# Films with (100) faces that contain tellurium and their calculated band gap, electron affinity and ionisation energy

Below are the band gap, electron affinity and ionisation energy of 9 films with (100) faces that contain tellurium. They were calculated with LDA. The program was SIESTA. Before these calculations, the structures were relaxed with another method. That method was PBEsol.

```
crystal             crystal structure                     film  band gap (eV)  electron affinity (eV)  ionisation energy (eV)
MgZn2Te3(100)                       –  11 Å, Te at the surface           2.08                    3.42                    5.50
CdCu2SiTe4(100)                 I-42m                   12.2 Å           0.50                    4.76                    5.26
Na2CdSnTe4(100)                 I-42m                    4.1 Å           1.22                    4.29                    5.51
YAgTe2(100)                   P-42_1m                    3.5 Å           0.71                    4.29                    5.00
Zn3Hg2Te5(100)                  I-4m2                    6.6 Å           1.32                    3.75                    5.07
Ag2SnTe3(100)                    Imm2                    4.6 Å           0.66                    4.24                    4.90
Mg5TeS4(100)                    I-4m2                    6.2 Å           1.85                    3.26                    5.11
Mg5Zn10Te9Se6(100)                  –  11 Å, Se at the surface           1.65                    3.92                    5.57
TeSe5(100)                         C2                   21.1 Å           0.44                    5.21                    5.65
```

The largest electron affinity belongs to TeSe5(100). The smallest electron affinity belongs to Mg5TeS4(100). As a rule, a larger electron affinity goes with a smaller band gap in this table. Na2CdSnTe4(100) and Ag2SnTe3(100) go against this tendency. The electron affinity of Na2CdSnTe4(100) is larger, at 4.29 eV against 4.24 eV. Yet its band gap is larger, at 1.22 eV against 0.66 eV.